Point defects in crystals that contain nitrogen: outward shift of the neighbours, defect formation energy and density of states near the Fermi level

For 11 point defects in crystals that contain nitrogen, the outward shift of the neighbours, defect formation energy and density of states near the Fermi level given here were computed at the PBEsol level using the unnamed code.

| crystal | crystal structure | defect | mean outward shift of neighbours (Å) | defect formation energy (eV) | DOS within 0.4 eV of the Fermi level (states/eV per atom) |
|---|---|---|---|---|---|
| Zr3NbC2N2 | R-3m | Zr vacancy (next to 3 C and 3 N), cell of 31 atoms | 0.074 | 5.26 | 0.275 |
| ZrTiN | Cmmm | N vacancy (next to 4 Ti and 2 Zr), cell of 23 atoms | 0.057 | 4.43 | 0.659 |
| ZrN | I4/mmm | Zr vacancy, +1.6% biaxial strain in the (001) plane, cell of 31 atoms | 0.073 | 3.78 | 0.327 |
| Ti7NbN8 | C2/m | Ti vacancy (site 2 of 4), cell of 31 atoms | 0.063 | 3.74 | 0.378 |
| HfN | rock salt | N vacancy, cell of 31 atoms | -0.002 | 3.40 | 0.320 |
| Zr3Ti4N7 | C2/m | N vacancy (site 4 of 4), cell of 41 atoms | 0.055 | 3.11 | 0.405 |
| Hf2Ti2NbN5 | R3m | N vacancy (site 1 of 5), cell of 39 atoms | 0.057 | 3.04 | 0.371 |
| TaNb3N4 | Imm2 | Nb vacancy (site 2 of 2), cell of 31 atoms | 0.037 | 2.21 | 0.262 |
| Ti2VCN2 | P3m1 | N vacancy (next to 3 Ti and 3 V), cell of 23 atoms | 0.059 | 1.89 | 0.443 |
| HfTa2Nb3N6 | Amm2 | Ta-on-Nb antisite (site 2 of 3), cell of 24 atoms | -0.013 | 0.10 | 0.271 |
| ZrHf3Nb4N8 | P-6m2 | Zr-on-Hf antisite, cell of 32 atoms | 0.018 | -0.12 | 0.361 |

The largest outward shift of the neighbours in the table belongs to the Zr vacancy in Zr3NbC2N2 (0.074 Å), and the smallest to the Ta-on-Nb antisite in HfTa2Nb3N6 (-0.013 Å). Crystals with a higher defect formation energy tend to have a larger outward shift of the neighbours as well, although the trend is not without exceptions. The N vacancy in HfN and the N vacancy in Ti2VCN2 run counter to this tendency. The N vacancy in HfN has the higher defect formation energy of the two, 3.40 eV against 1.89 eV, but a smaller outward shift of the neighbours, -0.002 Å against 0.059 Å. Averaged over the 4 crystals that contain hafnium, the outward shift of the neighbours is 0.015 Å. The remaining crystals average 0.060 Å. The energies listed are those of neutral defects, taking the pure elements as the source and sink of the exchanged atoms.